### A look at the volume per atom and lattice parameter c of crystals of space group Cm that contain sulfur

Using ABINIT 10.8.3 and PBEsol, I worked out the volume per atom and lattice parameter c of 8 crystals of space group Cm that contain sulfur. The results are gathered in the table.

| crystal | volume per atom (Å³) | c (Å) |
|---|---|---|
| KPH2SO3 | 14.175 | 5.93 |
| Be6TeS5 | 15.332 | 6.08 |
| Be6Te5S | 20.593 | 6.71 |
| Mg2BeCdS4 | 20.727 | 6.77 |
| Mg2ZnCdS4 | 22.203 | 6.92 |
| CaMg2CdS4 | 24.888 | 7.16 |
| Cd4SeS3 | 25.543 | 7.22 |
| Cd4Se3S | 27.259 | 7.37 |

Without exception, the crystals line up in the same order whether I sort by lattice parameter c or by volume per atom. Averaging the volume per atom gives 24.124 Å³ for the 5 crystals that contain cadmium and 16.700 Å³ for all the others.

Keep in mind that calculations of this sort leave open whether all of these crystals can be made, and some exist only on paper.